### Calculated formation energy and mean nearest-neighbour distance of crystals that contain aluminium

Calculated values of the formation energy and mean nearest-neighbour distance are reported here for 20 crystals that contain aluminium. All calculations were carried out in SIESTA at the LDA level.

| crystal | formation energy (eV/atom) | mean nearest-neighbour distance (Å) |
|---|---|---|
| Al2In (I4/mmm) | 0.118 | 2.86 |
| Al3Ge (P6_3/mmc) | 0.100 | 2.82 |
| HfAl3 (I4/mmm) | -0.419 | 2.74 |
| AlIn2Sb3 (C222) | -0.108 | 2.71 |
| AlGaIn2Sb4 (R3m) | -0.099 | 2.70 |
| GaAlSb2 (P3m1) | -0.135 | 2.64 |
| AlSb (Pa-3) | -0.068 | 2.64 |
| AlGa2In5Te3Se5 (Pm) | -0.420 | 2.60 |
| AlCuAg (Imma) | -0.157 | 2.54 |
| Al3NiPtRh (P4mm) | -0.922 | 2.52 |
| AlInSbP (P3m1) | -0.199 | 2.51 |
| TiAlCu2 (P4mm) | -0.202 | 2.50 |
| Al4CoNiIr2 (Cmmm) | -0.816 | 2.48 |
| Al6Cu4IrRu (P2/m) | -0.275 | 2.48 |
| Al3Cu2 (P-3m1) | -0.164 | 2.44 |
| Li5AlTeN2 (P4/mmm) | -0.813 | 2.07 |
| AlBiO3 (R3c) | -2.524 | 1.99 |
| SrHfAl2O6 (P4/mmm) | -3.483 | 1.95 |
| YAl3B2N6 (Cm) | -1.372 | 1.68 |
| RbAlC2O6 (R-3) | -2.240 | 1.50 |

The formation energy ranges from -3.483 eV/atom for SrHfAl2O6 to 0.118 eV/atom for Al2In. Crystals with a larger mean nearest-neighbour distance tend to have a higher formation energy as well. An exception is found in HfAl3 and AlCuAg: the mean nearest-neighbour distance of HfAl3 is larger (2.74 Å against 2.54 Å), yet its formation energy is lower (-0.419 eV/atom against -0.157 eV/atom). A further exception is found for AlGa2In5Te3Se5 and Al3Cu2: the mean nearest-neighbour distance of AlGa2In5Te3Se5 is larger (2.60 Å against 2.44 Å), yet its formation energy is lower (-0.420 eV/atom against -0.164 eV/atom). Averaged over the 3 crystals that contain oxygen, the formation energy is -2.749 eV/atom, while the remaining crystals average -0.350 eV/atom.